Logged here are 12 crystals of three elements with their density and volume per atom, computed at the LDA level using VASP. The column of mean atomic mass comes from the chemical formula, not from the calculations.

| crystal | structure | density (g/cm³) | mean atomic mass (u) | volume per atom (Å³) |
|---|---|---|---|---|
| LiGaO2 | R-3m | 5.3 | 27.2 | 8.537 |
| CaTiO3 | P4mm | 4.0 | 27.2 | 11.262 |
| GaPO4 | C222_1 | 3.4 | 27.4 | 13.264 |
| NbGaO4 | P-4m2 | 6.3 | 37.8 | 9.893 |
| CaPbH4 | P-6m2 | 6.4 | 41.9 | 10.928 |
| Si5Sn2C | Cmm2 | 4.1 | 48.7 | 19.884 |
| Ga5As3N2 | I-4m2 | 5.8 | 60.1 | 17.085 |
| PrMg2Cu9 | P6_3/mmc | 7.7 | 63.5 | 13.732 |
| Ga4InAs5 | R3m | 5.5 | 76.8 | 23.162 |
| Ga2InAs3 | I-4m2 | 5.6 | 79.8 | 23.819 |
| Hg3TeS2 | P3m1 | 8.0 | 132.2 | 27.599 |
| Pb4TeSe3 | Pm-3m | 8.6 | 149.2 | 28.933 |

Of the crystals listed, Pb4TeSe3 has the largest volume per atom, at 28.933 Å³, whilst LiGaO2 has the smallest, at 8.537 Å³. By and large, the mean atomic mass rises with the volume per atom. Crystals whose volume per atom is larger tend to have a mean atomic mass that is higher. CaTiO3 goes against this: its volume per atom is larger than that of NbGaO4 (11.262 Å³ against 9.893 Å³), yet its mean atomic mass is lower (27.2 u against 37.8 u). Another pair that goes against the trend is GaPO4 and CaPbH4. The volume per atom of GaPO4 is larger (13.264 Å³ vs 10.928 Å³), but its mean atomic mass of 27.4 u is lower than the 41.9 u of CaPbH4. Of the crystals listed, 4 contain oxygen. Their mean volume per atom is 10.739 Å³, whilst the others come to 20.643 Å³.

Expect the LDA densities to be slightly high, since the volumes usually come out slightly small.